For this report, 13 crystals of space group P3m1 that contain carbon were studied. Their volume per atom and density, as calculated with rev-vdW-DF2 in VASP, are shown in the table. The mean atomic mass does not come from the calculations, since it is fixed by the chemical formula.

```
crystal	mean atomic mass (u)	volume per atom (Å³)	density (g/cm³)
MoSnPbC	108.47	20.80	8.659
TiSi5SnC5	30.59	12.39	4.099
Ti2Ge2SnC	61.95	18.98	5.421
Ta3Ge2Pb3C4	113.15	19.73	9.524
Mo3Sn2Pb2C3	97.57	19.32	8.386
Hf2Ge2SnC	105.49	21.37	8.199
Zr2Ge2SnC	76.40	21.75	5.833
Ta5Ge3Sn3C5	96.18	17.77	8.987
HfSi5SnC5	41.47	12.69	5.429
HfSi7Ge4C4	44.60	15.14	4.891
ZrSi2SnC2	48.35	15.13	5.306
Nb2Si3Sn2C3	54.35	15.45	5.842
Zr2Si4GeC5	35.62	13.19	4.483
```

The largest volume per atom is found for Zr2Ge2SnC and the smallest for TiSi5SnC5, with values of 21.75 Å³ and 12.39 Å³. As a rough trend, the volume per atom is larger for crystals whose mean atomic mass is higher. Ta3Ge2Pb3C4 departs from this tendency: its mean atomic mass is higher than that of Zr2Ge2SnC (113.15 u against 76.40 u), yet its volume per atom is smaller (19.73 Å³ against 21.75 Å³). A mean volume per atom of 14.00 Å³ is found for the 6 crystals that contain silicon, while the other crystals have a mean of 19.96 Å³.